## Values of band gap and effective hole mass across crystals that contain aluminium

Calculations with optB88-vdW in VASP 6.6.1 give the band gap and effective hole mass of 9 crystals that contain aluminium, collected in the table. The crystal structures were relaxed beforehand with PBEsol.

\begin{tabular}{lrrr}
\hline
crystal & structure & band gap (eV) & hole mass (mₑ) \\
\hline
YAl2Ga2InN6 & Cm & 1.656 & 1.30 \\
Al5InAs6 & Pmm2 & 1.297 & 0.38 \\
ScAlN2 & Pna2\_1 & 2.581 & 0.87 \\
Al5InSb6 & Pmm2 & 0.997 & 0.17 \\
Al5As3P2 & R3m & 1.392 & 0.32 \\
ScAlO3 & R3c & 4.764 & 1.12 \\
Al5InP6 & Pmm2 & 1.463 & 0.46 \\
Al5In3P8 & Cm & 1.562 & 0.30 \\
BaHfAl2O6 & P4/mmm & 2.134 & 2.05 \\
\hline
\end{tabular}

In most cases, the effective hole mass is larger where the band gap is larger. The trend does not hold for ScAlN2 and YAl2Ga2InN6. Although the band gap of ScAlN2 is larger (2.581 eV versus 1.656 eV), its effective hole mass, 0.87 mₑ, is smaller than that of YAl2Ga2InN6, 1.30 mₑ.

A further exception is ScAlO3: its band gap is larger than that of BaHfAl2O6 (4.764 eV against 2.134 eV), yet its effective hole mass is smaller (1.12 mₑ against 2.05 mₑ). Along the series Al5InP6 0.46 mₑ, Al5InAs6 0.38 mₑ, Al5InSb6 0.17 mₑ, where one element moves down its group, the effective hole mass falls at each step.